The table lists the formation energy and mean nearest-neighbour distance of 19 crystals of space group Imm2 that contain phosphorus, calculated with PBEsol in VASP 6.6.1.

```
crystal	formation energy (eV/atom)	mean nearest-neighbour distance (Å)
In3BiAsP	-0.06	2.658
Al4In4Bi4As3P	-0.06	2.583
In3AsP2	-0.20	2.559
AlIn2SbP2	-0.18	2.528
Al3BiAsP	-0.23	2.483
Ga3BiAsP	-0.15	2.476
Al3In2As4P	-0.34	2.476
Al2InSbP2	-0.29	2.448
Al5SbAs2P2	-0.39	2.446
Al3Ga2As4P	-0.40	2.432
AlGa4As4P	-0.36	2.416
AlGa2InAsP3	-0.35	2.395
Al7As2P3N2	-0.57	2.210
AlGaBP3	-0.26	2.194
Al2GaP2N	-0.50	2.165
AlGa4PN4	-0.55	1.974
B5As2P3	-0.26	1.970
Sn2Pb4P2O13	-1.60	1.918
B5P3N2	-0.43	1.709
```

The series Al3BiAsP -0.23 eV/atom, Ga3BiAsP -0.15 eV/atom, In3BiAsP -0.06 eV/atom replaces one element by heavier members of its group, and the formation energy rises at every step. The mean nearest-neighbour distance and the formation energy tend to rise together: a larger mean nearest-neighbour distance usually comes with a higher formation energy. Compare Al3Ga2As4P with B5As2P3: the mean nearest-neighbour distance is 2.432 Å for Al3Ga2As4P and 1.970 Å for B5As2P3, while the formation energy is -0.40 eV/atom and -0.26 eV/atom. So the crystal with the larger mean nearest-neighbour distance here has the lower formation energy.